**Properties of point defects in crystals that contain copper: density of states near the Fermi level and defect formation energy**

This table gives calculated density of states near the Fermi level and defect formation energy for 9 point defects in crystals that contain copper. The calculations used LDA and were run in CP2K 2026.2.

```
crystal   crystal structure                                      defect  DOS within 0.4 eV of the Fermi level (states/eV per atom)  defect formation energy (eV)
Mg2Cu3Ag               R-3m         Cu-on-Ag antisite, cell of 24 atoms                                                       0.36                         −0.07
CuGeAs         half-Heusler                Cu vacancy, cell of 23 atoms                                                       0.30                          0.30
TiAl4Cu               I-4m2                Cu vacancy, cell of 23 atoms                                                       0.41                          1.13
CdCu3S4                P3m1   S vacancy (site 4 of 4), cell of 31 atoms                                                       0.54                          1.47
CuAsS                  Pnma                As vacancy, cell of 23 atoms                                                       0.30                          1.54
Cu3Sn              P6_3/mmc            N interstitial, cell of 25 atoms                                                       0.30                          1.97
Al2Cu          antifluorite            C interstitial, cell of 25 atoms                                                       0.29                          3.06
CaCuP              P6_3/mmc                Ca vacancy, cell of 23 atoms                                                       0.22                          3.77
Mg3CuO4               Pm-3m  O vacancy (next to 6 Mg), cell of 31 atoms                                                       0.25                          7.11
```

As a rule, though with some exceptions, the defect formation energy is lower for crystals whose density of states near the Fermi level is higher. Compared with the Cu-on-Ag antisite in Mg2Cu3Ag, the S vacancy in CdCu3S4 has a higher density of states near the Fermi level (0.54 states/eV per atom versus 0.36 states/eV per atom) but a higher defect formation energy (1.47 eV versus −0.07 eV), contrary to the general pattern. At 0.54 states/eV per atom, the S vacancy in CdCu3S4 has the highest density of states near the Fermi level in the table, and the Ca vacancy in CaCuP, at 0.22 states/eV per atom, has the lowest.

Only neutral defects are treated, and the energies assume exchange of atoms with the pure elements.